**Values of density and volume per atom for crystals that contain titanium**

The following 12 crystals that contain titanium are shown with density and volume per atom. The calculations used PET-MAD-S 1.6 and were run in UPET 0.3.1. The mean atomic mass is not a calculated result. It follows from the formula.

| crystal | mean atomic mass (u) | density (g/cm³) | volume per atom (Å³) |
|---|---|---|---|
| Ti3AlC2 (P6_3/mmc) | 32.4 | 4.221 | 12.8 |
| HfTi3O8 (Cm) | 37.5 | 4.952 | 12.6 |
| Y2Ti2O7 (Fd-3m) | 35.0 | 4.966 | 11.7 |
| Ti5TlSe8 (C2/m) | 76.8 | 5.882 | 21.7 |
| TiNbSi2Ge2 (C2) | 57.0 | 6.284 | 15.1 |
| Ba2TiSnO6 (P4mm) | 53.7 | 6.576 | 13.6 |
| Ti2NbAl10W3 (P4mm) | 63.1 | 6.789 | 15.4 |
| HfTiO4 (P-4m2) | 48.4 | 7.632 | 10.5 |
| HfTiSiGe (Pmma) | 81.8 | 8.170 | 16.6 |
| HfTi2CN2 (C2/c) | 52.4 | 8.237 | 10.6 |
| HfTi2N3 (Immm) | 52.7 | 8.483 | 10.3 |
| TiW3 (P2/m) | 149.8 | 15.578 | 16.0 |

At 21.7 Å³, the volume per atom of Ti5TlSe8 is the largest here. The volume per atom of HfTi2N3, 10.3 Å³, is the smallest. The mean atomic mass and the volume per atom tend to go together. A higher mean atomic mass usually comes with a larger volume per atom. HfTi2N3 and Ti3AlC2 go against this. The mean atomic mass of HfTi2N3 is higher, 52.7 u against 32.4 u. Yet its volume per atom is smaller, 10.3 Å³ against 12.8 Å³. The mean volume per atom is 12.1 Å³ for the 5 crystals that contain hafnium and 15.2 Å³ for the rest.